## Calculated lattice thermal conductivity at 300 K and mean nearest-neighbour distance for crystals with the rock-salt structure

For 9 crystals with the rock-salt structure we calculated the lattice thermal conductivity at 300 K and mean nearest-neighbour distance with PET-OMat-S in UPET, and the results are gathered in the table below.

\begin{tabular}{lrr}
\hline
crystal & lattice thermal conductivity at 300 K (W/(m K)) & mean nearest-neighbour distance (Å) \\
\hline
MgSe & 10.5 & 2.75 \\
CaS & 22.7 & 2.86 \\
SrS & 10.9 & 3.03 \\
CaSe & 13.0 & 2.98 \\
SrSe & 12.1 & 3.15 \\
GaN & 6.9 & 2.14 \\
CaO & 20.9 & 2.42 \\
NaF & 10.7 & 2.35 \\
BaTe & 6.2 & 3.55 \\
\hline
\end{tabular}

No clear trend links the mean nearest-neighbour distance to the lattice thermal conductivity at 300 K in the data shown here. Looking at the lattice thermal conductivity at 300 K, the values span from 6.2 W/(m K) for BaTe to 22.7 W/(m K) for CaS. Within the series CaO 20.9 W/(m K), CaS 22.7 W/(m K), CaSe 13.0 W/(m K), where a single element moves down its group, the lattice thermal conductivity at 300 K goes up at some steps and down at others.